The table lists the shear modulus, Poisson's ratio and mean nearest-neighbour distance of 8 crystals that contain antimony, calculated with PET-MAD-S 1.6 in UPET.

```
crystal                shear modulus (GPa)  Poisson's ratio  mean nearest-neighbour distance (Å)
BaRh2Sb2 (I4/mmm)                       21            0.329                                 2.80
Rb2AgSbI6 (P4/mmm)                       7            0.325                                 3.16
Ga2In2SbP3 (Pm)                         32            0.276                                 2.46
Al2GaSb2As (I-4m2)                      32            0.257                                 2.58
AlGa2Sb2As (C222_1)                     33            0.252                                 2.54
Ga4BiSb3 (Pmm2)                         28            0.249                                 2.67
ZnSiSbAs (I2_12_12_1)                   37            0.245                                 2.47
Ga6Sb3AsP2 (P3m1)                       37            0.244                                 2.48
```

The largest mean nearest-neighbour distance is found for Rb2AgSbI6 and the smallest for Ga2In2SbP3, with 3.16 Å and 2.46 Å. A larger mean nearest-neighbour distance mostly goes with a lower shear modulus. Ga6Sb3AsP2 runs against this: its mean nearest-neighbour distance is larger than that of Ga2In2SbP3 (2.48 Å against 2.46 Å), yet its shear modulus is higher (37 GPa against 32 GPa).